In this experiment the bulk modulus and minimum optical phonon frequency of 12 crystals that contain zinc were computed with r2SCAN, and the unnamed code was used for all runs. The table collects the results.

| crystal | structure | bulk modulus (GPa) | min. optical phonon at Γ (cm⁻¹) |
|---|---|---|---|
| ZnCdSn2O4 | P4/mmm | 125 | -363.2 |
| ZnHg4S5 | I-4m2 | 62 | 13.7 |
| Zn2CdTe3 | P6_3mc | 45 | 21.5 |
| Zn2CdHgS4 | P3m1 | 66 | 28.1 |
| Zn6SnO8 | Fm-3m | 159 | 61.4 |
| MgZr4ZnO10 | Amm2 | 157 | 61.8 |
| MgZnSn4O10 | Amm2 | 156 | 77.5 |
| TiZnO3 | Pna2_1 | 177 | 90.4 |
| ZnO | wurtzite | 150 | 92.2 |
| ZnSnO3 | R32 | 179 | 96.0 |
| Sc2ZnO4 | spinel | 165 | 115.2 |
| ZnSiO3 | R-3 | 215 | 147.5 |

Of all crystals in the table, ZnSiO3 has the highest bulk modulus, at 215 GPa, and Zn2CdTe3 the lowest, at 45 GPa. As a rule, where the minimum optical phonon frequency is higher, the bulk modulus is higher too. ZnO and Zn6SnO8 go against this tendency: ZnO has the higher minimum optical phonon frequency (92.2 cm⁻¹ against 61.4 cm⁻¹), yet its bulk modulus is lower, 150 GPa against 159 GPa. For the 9 crystals that contain oxygen, the bulk modulus averages 165 GPa. The others average 58 GPa. In the phonon table, negative frequencies stand for imaginary ones. An imaginary frequency means that the structure is not stable in this form.